We ran PBE+D3(BJ) calculations in VASP 6.6.1 on 11 crystals that contain hafnium, and the table shows the resulting formation energy and mean nearest-neighbour distance.

| crystal | formation energy (eV/atom) | mean nearest-neighbour distance (Å) |
|---|---|---|
| Zr2Hf2Se3S5 (Cm) | -1.548 | 2.57 |
| ZrHfTe3Se3 (Pm) | -0.829 | 2.73 |
| Zr2Hf3S10 (C2/m) | -1.682 | 2.54 |
| HfNbGe2O8 (Pmm2) | -2.204 | 1.94 |
| HfPI (P3m1) | -0.908 | 2.68 |
| Hf3TeSe3S2 (P3m1) | -1.363 | 2.63 |
| ZrHf2TiTe8 (P2/m) | -0.798 | 2.83 |
| ZrHfSn2Se2S6 (P3m1) | -1.015 | 2.59 |
| Hf3Se2S4 (Cm) | -1.575 | 2.56 |
| ZrHf3Se5S3 (P3m1) | -1.471 | 2.61 |
| Hf4TeSe3S4 (Cm) | -1.442 | 2.59 |

ZrHf2TiTe8 shows the highest formation energy in this set, -0.798 eV/atom, and HfNbGe2O8 the lowest, -2.204 eV/atom. There is a general tendency for the mean nearest-neighbour distance to be larger in crystals whose formation energy is higher, with some exceptions. ZrHfSn2Se2S6 and ZrHf3Se5S3 break the pattern: ZrHfSn2Se2S6 has the higher formation energy of the two (-1.015 eV/atom versus -1.471 eV/atom), and still its mean nearest-neighbour distance (2.59 Å) is smaller than that of ZrHf3Se5S3 (2.61 Å). The 4 crystals that contain tellurium have a mean formation energy of -1.108 eV/atom, while the others average -1.486 eV/atom.